**A table of density and volume per atom for crystals that contain aluminium**

We report the density and volume per atom of 12 crystals that contain aluminium, calculated at the GFN1-xTB level with tblite. No calculation enters the mean atomic mass, which is fixed by the formula.

| crystal | density (g/cm³) | mean atomic mass (u) | volume per atom (Å³) |
|---|---|---|---|
| Al2GaInP4 (P-4m2) | 3.31 | 45.30 | 22.731 |
| Al3Ga2InAs6 (Cm) | 4.74 | 65.40 | 22.889 |
| Al3Ga5As8 (Cm) | 4.62 | 64.31 | 23.107 |
| Al2Ga2InAs5 (R3m) | 4.86 | 68.28 | 23.340 |
| AlGaAsP (P-4m2) | 3.78 | 50.65 | 22.230 |
| Al3BAs4 (P-43m) | 4.20 | 48.93 | 19.332 |
| AlGa2In2As4P (Cm) | 5.09 | 72.67 | 23.718 |
| Al8SbP7 (Cm) | 2.64 | 34.65 | 21.781 |
| Al2Ga2AsP2N (Cm) | 3.71 | 43.04 | 19.288 |
| Al2InP3 (Imm2) | 3.15 | 43.62 | 22.971 |
| Al2Ga2SbAs2P (C2) | 4.38 | 62.00 | 23.483 |
| Al6As5N (P3m1) | 3.80 | 45.88 | 20.039 |

Crystals with a higher density tend to have a higher mean atomic mass as well. For Al3BAs4 and AlGaAsP, the trend is reversed: 4.20 g/cm³ against 3.78 g/cm³ in density, but 48.93 u against 50.65 u in mean atomic mass, so the mean atomic mass of Al3BAs4 is lower. More room per atom explains why AlGaAsP is less dense than Al3BAs4 although its atoms are heavier. Its volume per atom is 22.230 Å³, compared with 19.332 Å³, and density is mean atomic mass over volume per atom. On average, density is 4.35 g/cm³ for the 9 crystals that contain arsenic and 3.03 g/cm³ for the rest.